Fermi velocity and density of states near the Fermi level of crystals that contain hafnium: Calculated Values

Calculated with LDA in GPAW 26.7.0, the Fermi velocity and density of states near the Fermi level of 9 crystals that contain hafnium are collected in the table below. The geometries used here were relaxed with PBE in an earlier step. The mean atomic mass comes from the chemical formula, not from the calculations.

| crystal | mean Fermi velocity (×10⁵ m/s) | DOS within 0.2 eV of the Fermi level (states/eV per atom) | mean atomic mass (u) |
|---|---|---|---|
| Zr2HfAl (Heusler) | 2.535 | 1.40 | 97.0 |
| HfTiC (R3m) | 3.138 | 0.60 | 79.5 |
| Hf2Cd (I4/mmm) | 3.271 | 0.71 | 156.5 |
| Hf2ZnPt (P4mm) | 3.976 | 0.60 | 154.4 |
| Hf2SiC (R-3m) | 5.720 | 0.36 | 99.3 |
| HfTiN2 (P4/mmm) | 7.407 | 0.41 | 63.6 |
| HfNbN2 (P4/mmm) | 8.384 | 0.44 | 74.9 |
| ZrHfN2 (P4/mmm) | 9.857 | 0.32 | 74.4 |
| HfN (rock salt) | 11.123 | 0.30 | 96.2 |

Where the Fermi velocity is higher, the density of states near the Fermi level is usually lower. Compare HfNbN2 with Hf2SiC: the Fermi velocity is 8.384 ×10⁵ m/s against 5.720 ×10⁵ m/s, while the density of states near the Fermi level is 0.44 states/eV per atom against 0.36 states/eV per atom, so HfNbN2 has the higher density of states near the Fermi level despite the higher Fermi velocity. For the rest of the table the mean Fermi velocity is 3.728 ×10⁵ m/s, compared with 9.193 ×10⁵ m/s for the 4 crystals that contain nitrogen.